For 13 crystals of space group P3m1 that contain selenium, the band gaps were computed with PBE. The program used was PySCF. The table summarises the results. The geometry of each crystal was fixed in advance by a relaxation with PBE+D3(BJ). The column of mean atomic masses requires no calculation of this kind, since it is determined by the formula alone. One should keep in mind that PBE usually underestimates band gaps compared with measurement.

```
crystal	mean atomic mass (u)	band gap (eV)
VSn3SeS7	59	0.00
GeSn3SeS7	61	0.37
ZrSn3SeS7	63	0.31
ZrHfSn3Se5S5	79	0.39
W2Mo2Se5S3	88	0.50
Mo2TeSe3	93	0.57
HfSeS	97	0.60
WSeS	98	0.53
ZrNbW2Se8	99	0.00
Re2W2Se5S3	103	0.00
NbReW2Se8	107	0.00
Mo2Te3Se	109	0.45
HfTeSe	128	0.00
```

We find no clear connection between band gap and mean atomic mass among these crystals. Averaged over the 3 crystals that contain molybdenum, the band gap comes to 0.51 eV, compared with 0.22 eV for the others.